Calculated minimum direct gap, energy above the bulk and mean nearest-neighbour distance of single layers

This table collects 19 single layers together with their minimum direct gap, energy above the bulk and mean nearest-neighbour distance. The values come from calculations with PBE+D3(BJ), run in VASP.

| crystal | minimum direct gap (eV) | energy above the bulk (J/m²) | mean nearest-neighbour distance (Å) |
|---|---|---|---|
| ScNbP2Br2 | 1.19 | 0.40 | 2.51 |
| SbP | 0.58 | 0.69 | 2.46 |
| W2Mo2SeS7 | 1.73 | 0.54 | 2.41 |
| Mo3Te2S4 | 1.59 | 0.60 | 2.47 |
| ZrSn3S8 | 1.26 | 0.34 | 2.57 |
| AlInCdS4 | 1.09 | 0.29 | 2.38 |
| TaReS4 | 1.55 | 0.55 | 2.40 |
| ZrPtSe2S2 | 0.88 | 0.50 | 2.48 |
| HfTiAs2Br2 | 1.20 | 0.42 | 2.59 |
| InAgI4 | 0.95 | 0.24 | 2.94 |
| LiIO4 | 2.86 | 0.37 | 1.83 |
| CdPbTe2 | 0.99 | 0.33 | 2.89 |
| SnP2S6 | 1.36 | 0.29 | 2.10 |
| Al2SeS | 2.70 | 0.28 | 2.38 |
| WMoO4 | 1.74 | 0.45 | 2.04 |
| HgPbTeSe | 0.36 | 0.33 | 2.81 |
| P2S3 | 2.26 | 0.29 | 2.14 |
| AgBiP2Se6 | 1.55 | 0.35 | 2.34 |
| HfPt3Se8 | 0.81 | 0.49 | 2.54 |

Crystals with a larger mean nearest-neighbour distance mostly have a smaller minimum direct gap. The trend is not followed by HfTiAs2Br2 and SbP. The mean nearest-neighbour distance of HfTiAs2Br2 is larger (2.59 Å, against 2.46 Å for SbP), while the minimum direct gap of HfTiAs2Br2, at 1.20 eV, is larger than the 0.58 eV of SbP. Likewise, Mo3Te2S4 has a larger mean nearest-neighbour distance than AlInCdS4 (2.47 Å and 2.38 Å), and still its minimum direct gap (1.59 eV) is larger than that of AlInCdS4 (1.09 eV).